For 15 crystals that contain indium, the effective hole mass and band gap below were computed with PBE using VASP. Before these calculations, the structures were relaxed using PBEsol. Unlike the other columns, the mean atomic mass is fixed by the formula.

```
crystal       structure  hole mass (mₑ)  band gap (eV)  mean atomic mass (u)
AlGaIn2As4        P-42m           0.064           0.31                  78.3
Al3GaIn4As8       I-4m2           0.089           0.44                  75.6
Al2InAsP2          P3m1           0.261           1.41                  50.9
Al3GaIn2P6        P-4m2           0.270           1.60                  47.2
GaIn2BN4             Pm           0.279           0.76                  45.8
Ga5InN6              R3           0.387           1.40                  45.6
GaInSeS              Pm           0.446           0.83                  73.9
GaInSe2          Pmn2_1           0.460           0.68                  85.6
Al2InN3          Cmc2_1           0.574           2.31                  35.1
Al2Ga3InAsN5         P3           0.696           1.37                  43.6
NaInS2           Pna2_1           0.770           2.19                  50.5
Y2InN3             C2/m           0.871           1.58                  55.8
Lu2GaInO6         P-6m2           1.183           2.30                  63.0
ScInO3              R32           1.429           2.96                  41.6
YInO3               R3c           2.071           2.75                  50.3
```

At the extremes of effective hole mass stand YInO3 with 2.071 mₑ and AlGaIn2As4 with 0.064 mₑ. Broadly, effective hole mass and band gap rise together, so a larger effective hole mass usually means a larger band gap. Compare GaInSe2 and Al2InAsP2: the effective hole mass is 0.460 mₑ against 0.261 mₑ, so larger for GaInSe2, but the band gap of GaInSe2, 0.68 eV, is smaller than the 1.41 eV of Al2InAsP2.